**Crystals that contain arsenic and their computed estimated Vickers hardness and volume per atom**

Below are estimated Vickers hardness and volume per atom of 8 crystals that contain arsenic. They come from PET-OMat-S calculations run in UPET 0.3.1.

```
crystal             estimated Vickers hardness (GPa)  volume per atom (Å³)
AlB3As2P2 (Cm)                                    12                14.943
B6Sb5As (P3m1)                                    13                17.643
Al5GaAs3P3 (P3m1)                                  6                22.180
Al6GaSb2As5 (R3m)                                  5                25.417
AlGaIn2As3P (Pmm2)                                 5                25.713
GaIn2As2P (P3m1)                                   4                26.618
GaIn2SbAs2 (Cm)                                    4                29.691
GaIn6SbAs6 (R3m)                                   4                29.713
```

GaIn6SbAs6 has the largest volume per atom in the table, at 29.713 Å³. AlB3As2P2 has the smallest, at 14.943 Å³. The volume per atom and the estimated Vickers hardness tend to move in opposite directions. B6Sb5As and AlB3As2P2 go against the tendency. The volume per atom is larger for B6Sb5As, at 17.643 Å³ against 14.943 Å³. Its estimated Vickers hardness is still higher, at 13 GPa against 12 GPa. Averaged over the 4 crystals that contain indium, the volume per atom is 27.934 Å³. The remaining crystals give 20.046 Å³.